Mean nearest-neighbour distance, density and formation energy of crystals of four elements

Calculated values of mean nearest-neighbour distance, density and formation energy are given for 13 crystals of four elements. All calculations were carried out in VASP at the r2SCAN level.

| crystal | structure | mean nearest-neighbour distance (Å) | density (g/cm³) | formation energy (eV/atom) |
|---|---|---|---|---|
| Ta2Nb5VN8 | P3m1 | 1.9558 | 8.0 | -0.95 |
| Cu2Ag2TeSe | P4mm | 2.6835 | 8.0 | -0.06 |
| Pd2Sb2PI | P2_1 | 2.6034 | 7.6 | -0.22 |
| FeCoNi2B4 | Pm | 1.9429 | 7.4 | -0.25 |
| TiTaSi3Ge | C222 | 2.5349 | 7.3 | -0.43 |
| CdPbAsP | I2_12_12_1 | 2.6147 | 6.2 | -0.02 |
| Ti2AlBiO6 | P4/mmm | 2.1006 | 6.0 | -2.25 |
| MgZnSn2O4 | Cmmm | 2.1428 | 5.9 | -1.28 |
| AlGa6InN8 | Cm | 1.9410 | 5.9 | -0.71 |
| ScZr3B2C4 | Amm2 | 1.8047 | 5.4 | -0.79 |
| V2WMoO10 | P-4 | 1.7296 | 4.8 | -2.38 |
| CsAlTeS | Pmm2 | 2.6637 | 3.7 | -0.99 |
| LuYCl5F | I4mm | 2.4223 | 3.0 | -2.81 |

Although the density is almost equal for Ti2AlBiO6 and AlGa6InN8, at 6.0 g/cm³ and 5.9 g/cm³, the formation energy differs markedly: -2.25 eV/atom for Ti2AlBiO6 against -0.71 eV/atom for AlGa6InN8. In general, a higher density goes with a higher formation energy in this table, although the relation does not hold for every pair.

One deviation is found for Ta2Nb5VN8 and CdPbAsP. The density is 8.0 g/cm³ for Ta2Nb5VN8 and 6.2 g/cm³ for CdPbAsP, while the formation energy is -0.95 eV/atom and -0.02 eV/atom, so the formation energy of Ta2Nb5VN8 is lower despite its higher density. Another exception is given by Ti2AlBiO6 and ScZr3B2C4. Although the density of Ti2AlBiO6 is higher than that of ScZr3B2C4 (6.0 g/cm³ against 5.4 g/cm³), the formation energy of Ti2AlBiO6 is lower (-2.25 eV/atom against -0.79 eV/atom).